# Formation energy, density and volume per atom for a set of crystals of space group I4/mmm

This table holds calculated values of the formation energy, density and volume per atom for 11 crystals of space group I4/mmm, obtained with PET-OMat-S in UPET 0.3.1. The formula fixes the mean atomic mass, so this column does not depend on the calculations.

\begin{tabular}{lrrrr}
\hline
crystal & formation energy (eV/atom) & density (g/cm³) & mean atomic mass (u) & volume per atom (Å³) \\
\hline
Al2Ni5Cu & -0.42 & 7.506 & 51.4 & 11.4 \\
Hf2Pd & -0.53 & 13.119 & 154.5 & 19.6 \\
ZrSi2 & -0.40 & 4.944 & 49.1 & 16.5 \\
TaAl3 & -0.32 & 6.795 & 65.5 & 16.0 \\
TmFe2Si2 & -0.69 & 7.662 & 67.4 & 14.6 \\
Mn3Zn & 0.08 & 7.692 & 57.5 & 12.4 \\
CeNi2Ge2 & -0.66 & 8.004 & 80.6 & 16.7 \\
Ti5C2N3 & -1.45 & 5.157 & 30.5 & 9.8 \\
Zr2Hf2NbN5 & -1.65 & 9.938 & 70.2 & 11.7 \\
Al2Co & -0.41 & 4.827 & 37.6 & 12.9 \\
Al2CoRu & -0.63 & 7.017 & 53.5 & 12.7 \\
\hline
\end{tabular}

- The density ranges from 4.827 g/cm³ for Al2Co to 13.119 g/cm³ for Hf2Pd.
- On the whole, the density rises with the mean atomic mass, with some exceptions.
- An exception is TaAl3: its mean atomic mass of 65.5 u is higher than that of Al2Ni5Cu (51.4 u), while its density of 6.795 g/cm³ is lower than that of Al2Ni5Cu (7.506 g/cm³).
- The lower density of TaAl3 compared with Al2Ni5Cu comes entirely from volume. Each atom of TaAl3 occupies 16.0 Å³, each atom of Al2Ni5Cu only 11.4 Å³, and this outweighs the heavier atoms of TaAl3.